Table of elastic constant C13 and mean nearest-neighbour distance for crystals that contain arsenic

This table gives elastic constant C13 and mean nearest-neighbour distance for 8 crystals that contain arsenic, all values calculated with PET-OMAD-S in UPET 0.3.1.

| crystal | C13 (GPa) | mean nearest-neighbour distance (Å) |
|---|---|---|
| In5Sb3As2 (R3m) | 28.48 | 2.720 |
| In4SbAs2P (R3m) | 31.35 | 2.628 |
| AlGa2InAs4 (I-42m) | 47.41 | 2.477 |
| Ga5InSbAs5 (P3m1) | 29.38 | 2.474 |
| Al2GaAs3 (I-4m2) | 49.82 | 2.457 |
| Ga6Sb2AsP3 (P3m1) | 34.41 | 2.417 |
| In5AsP2N2 (I-4m2) | 66.58 | 2.357 |
| AlWAsC (P3m1) | 99.04 | 2.143 |

The elastic constant C13 broadly runs against the mean nearest-neighbour distance: crystals whose mean nearest-neighbour distance is larger mostly have a lower elastic constant C13. In4SbAs2P departs from this: its mean nearest-neighbour distance is larger than that of Ga5InSbAs5 (2.628 Å against 2.474 Å), yet its elastic constant C13 is higher (31.35 GPa against 29.38 GPa). Of the crystals listed, AlWAsC has the highest elastic constant C13 (99.04 GPa) and In5Sb3As2 the lowest elastic constant C13 (28.48 GPa).